**Crystals that contain tungsten: calculated Grüneisen parameter and electronic permittivity**

The table lists 7 crystals that contain tungsten with their Grüneisen parameter and electronic permittivity, calculated with PBEsol in VASP.

```
crystal   structure  Grüneisen parameter at 300 K  electronic relative permittivity
WMoPb2O8        I-4                          1.50                             5.306
Sr2WMoO8        I-4                          1.17                             3.696
Ba2WMoO8        I-4                          1.17                             3.627
SrW2PbO8        I-4                          1.25                             4.368
Ba2ZnWO6      Fm-3m                          1.80                             4.989
SrWO4        I4_1/a                          1.14                             3.646
BaW2PbO8        I-4                          1.45                             4.294
```

Of all entries, WMoPb2O8 has the highest electronic permittivity (5.306) and Ba2WMoO8 has the lowest (3.627). The electronic permittivity and the Grüneisen parameter tend to rise together: a higher electronic permittivity usually means a larger Grüneisen parameter. For WMoPb2O8 and Ba2ZnWO6, the electronic permittivity is 5.306 and 4.989, and the Grüneisen parameter is 1.50 and 1.80. Here the crystal with the higher electronic permittivity has the smaller Grüneisen parameter, against the tendency. The 3 crystals that contain lead have a mean electronic permittivity of 4.656, the others one of 3.990.